### Table of defect formation energy, outward shift of the neighbours and maximum shift of a host atom for hafnium vacancies

This table gives the defect formation energy, outward shift of the neighbours and maximum shift of a host atom of 11 hafnium vacancies. The values come from SevenNet-0 calculations run in SevenNet.

| crystal | crystal structure | defect | defect formation energy (eV) | mean outward shift of neighbours (Å) | max. shift of a host atom (Å) |
|---|---|---|---|---|---|
| HfTaSi | Pnma | Hf vacancy, cell of 23 atoms | 3.423 | -0.027 | 0.09 |
| Hf3TiN4 | Pmm2 | Hf vacancy (site 1 of 3), cell of 31 atoms | 3.678 | 0.079 | 0.09 |
| HfN | NiAs type | Hf vacancy, cell of 35 atoms | 3.219 | 0.103 | 0.12 |
| ZrHfTiN3 | Imm2 | Hf vacancy, cell of 29 atoms | 3.277 | 0.117 | 0.13 |
| ZrHfN2 | Pm | Hf vacancy (site 1 of 3), cell of 23 atoms | 2.965 | 0.126 | 0.14 |
| Hf4Al2CN | P-3m1 | Hf vacancy (next to 3 N), cell of 31 atoms | 2.778 | 0.117 | 0.14 |
| ZrHf3C2N2 | P4mm | Hf vacancy (site 1 of 3), cell of 31 atoms | 5.903 | 0.076 | 0.15 |
| Zr3Hf2N5 | C2/m | Hf vacancy, cell of 29 atoms | 2.804 | 0.149 | 0.16 |
| Zr3HfO8 | P-4m2 | Hf vacancy, cell of 47 atoms | 15.953 | 0.426 | 0.44 |
| ZrHf4N5 | R3m | Hf vacancy (site 1 of 4), cell of 29 atoms | 2.227 | 0.332 | 0.46 |
| ZrHf2Te2S4 | – | Hf vacancy, sheet, cell of 35 atoms | 4.827 | 0.295 | 0.85 |

These data show no clear dependence of the outward shift of the neighbours on the defect formation energy. For the 8 crystals that contain nitrogen, the defect formation energy averages 3.356 eV. For all others it averages 8.068 eV. The pure elements serve as the source and sink of exchanged atoms. All defects are neutral.